# Calculated density, formation energy and lattice parameter a of crystals of space group F-43m that contain iridium

The following table summarises density, formation energy and lattice parameter a for 10 crystals of space group F-43m that contain iridium. The values were computed in VASP at the LDA level. The column of mean atomic mass is derived from the chemical formula alone.

<table>
<tr><th>crystal</th><th>density (g/cm³)</th><th>formation energy (eV/atom)</th><th>a (Å)</th><th>mean atomic mass (u)</th></tr>
<tr><td>MgZrInIr</td><td>10.17</td><td>−0.547</td><td>6.5108</td><td>105.64</td></tr>
<tr><td>MgZrTlIr</td><td>12.07</td><td>−0.341</td><td>6.5563</td><td>128.03</td></tr>
<tr><td>ZrHgIr4</td><td>17.93</td><td>−0.215</td><td>7.3240</td><td>176.78</td></tr>
<tr><td>TiIrWMo</td><td>14.65</td><td>−0.332</td><td>6.1765</td><td>129.97</td></tr>
<tr><td>LiCoIrSi</td><td>10.98</td><td>−0.627</td><td>5.5728</td><td>71.54</td></tr>
<tr><td>ZrZnIr4</td><td>16.14</td><td>−0.270</td><td>7.2479</td><td>154.25</td></tr>
<tr><td>ZrAlIr4</td><td>15.39</td><td>−0.375</td><td>7.2612</td><td>147.85</td></tr>
<tr><td>TaAlAgIr</td><td>13.70</td><td>−0.291</td><td>6.2683</td><td>127.01</td></tr>
<tr><td>TaMnAlIr</td><td>13.84</td><td>−0.604</td><td>6.0222</td><td>113.77</td></tr>
<tr><td>ZrGaIr4</td><td>16.07</td><td>−0.253</td><td>7.2709</td><td>154.97</td></tr>
</table>

On the whole, the density is higher where the mean atomic mass is higher, although the tendency is not strict. The tendency does not hold for MgZrTlIr compared with TaMnAlIr. With mean atomic mass values of 128.03 u and 113.77 u, their densities are 12.07 g/cm³ and 13.84 g/cm³, so the density of MgZrTlIr is lower. The lower density of MgZrTlIr compared with TaMnAlIr is explained by its larger volume per atom, 17.6 Å³ against 13.7 Å³. The higher mean atomic mass of MgZrTlIr is outweighed by this, as density is mean atomic mass over volume per atom.